Computed volume per atom, density and band gap for crystals that contain phosphorus

Calculated with vdW-DF-C09 in SIESTA 5.4.2, the volume per atom, density and band gap of 10 crystals that contain phosphorus are collected in the table below. Mean atomic masses in the table follow directly from the formulas and are not results of the calculations.

| crystal | structure | mean atomic mass (u) | volume per atom (Å³) | density (g/cm³) | band gap (eV) |
|---|---|---|---|---|---|
| SnP | rock salt | 74.84 | 21.604 | 5.753 | 0.000 |
| AlP | wurtzite | 28.98 | 20.879 | 2.305 | 1.885 |
| AlP | zinc blende | 28.98 | 20.904 | 2.302 | 1.502 |
| BP | zinc blende | 20.89 | 11.900 | 2.915 | 1.254 |
| MoP | WC type | 63.46 | 14.349 | 7.344 | 0.000 |
| FePTe3 | C2/m | 93.92 | 24.302 | 6.418 | 0.000 |
| LaCo2P2 | I4/mmm | 63.74 | 15.550 | 6.807 | 0.000 |
| InP | zinc blende | 72.90 | 25.967 | 4.662 | 0.508 |
| ScP | rock salt | 37.97 | 18.241 | 3.456 | 0.000 |
| GaP | zinc blende | 50.35 | 20.725 | 4.034 | 1.567 |

Taken over the whole table, a lower density is mostly found together with a larger band gap. With a band gap of 0.508 eV, InP exceeds ScP (0.000 eV) in this respect, yet the density of InP, 4.662 g/cm³, is higher than that of ScP, 3.456 g/cm³. Down one group of the periodic table, the series BP 1.254 eV, AlP (zinc blende) 1.502 eV, GaP 1.567 eV, InP 0.508 eV shows a band gap that goes up at some steps and down at others.